Crystals of four elements: bulk modulus and mean nearest-neighbour distance

The table lists bulk modulus and mean nearest-neighbour distance for 14 crystals of four elements, calculated with PBE in the unnamed plane-wave code.

<table>
<tr><th>crystal</th><th>structure</th><th>bulk modulus (GPa)</th><th>mean nearest-neighbour distance (Å)</th></tr>
<tr><td>Cs2Rb3KBr6</td><td>Cmmm</td><td>13.45</td><td>3.627</td></tr>
<tr><td>PtSnSe2S2</td><td>Imm2</td><td>38.12</td><td>2.491</td></tr>
<tr><td>NaSc2AgTe4</td><td>P4/mmm</td><td>51.26</td><td>2.972</td></tr>
<tr><td>Ca4NbPS8</td><td>C2/m</td><td>54.25</td><td>2.519</td></tr>
<tr><td>Hg2PbSe2S</td><td>P-3m1</td><td>55.39</td><td>2.893</td></tr>
<tr><td>Ga4SbAs2P</td><td>Amm2</td><td>58.04</td><td>2.464</td></tr>
<tr><td>Ba2AuPtAs2</td><td>P-6m2</td><td>58.30</td><td>2.864</td></tr>
<tr><td>In4As2PN</td><td>Cm</td><td>60.59</td><td>2.410</td></tr>
<tr><td>Al2InSbP2</td><td>P3m1</td><td>60.81</td><td>2.450</td></tr>
<tr><td>MnGa2FeF10</td><td>C2/m</td><td>87.80</td><td>1.915</td></tr>
<tr><td>LuScPt2Bi2</td><td>R3m</td><td>94.78</td><td>2.833</td></tr>
<tr><td>Ba2TiPbO6</td><td>P4/mmm</td><td>122.36</td><td>2.200</td></tr>
<tr><td>AlWMo2N4</td><td>Cm</td><td>126.49</td><td>1.940</td></tr>
<tr><td>TiSi2SnO8</td><td>Cmmm</td><td>228.99</td><td>1.846</td></tr>
</table>

The highest bulk modulus in the table belongs to TiSi2SnO8 (228.99 GPa), the lowest to Cs2Rb3KBr6 (13.45 GPa). Crystals with a larger mean nearest-neighbour distance mostly have a lower bulk modulus. Hg2PbSe2S and PtSnSe2S2 go against this tendency. Hg2PbSe2S has the larger mean nearest-neighbour distance (2.893 Å against 2.491 Å), yet its bulk modulus is higher: 55.39 GPa against 38.12 GPa.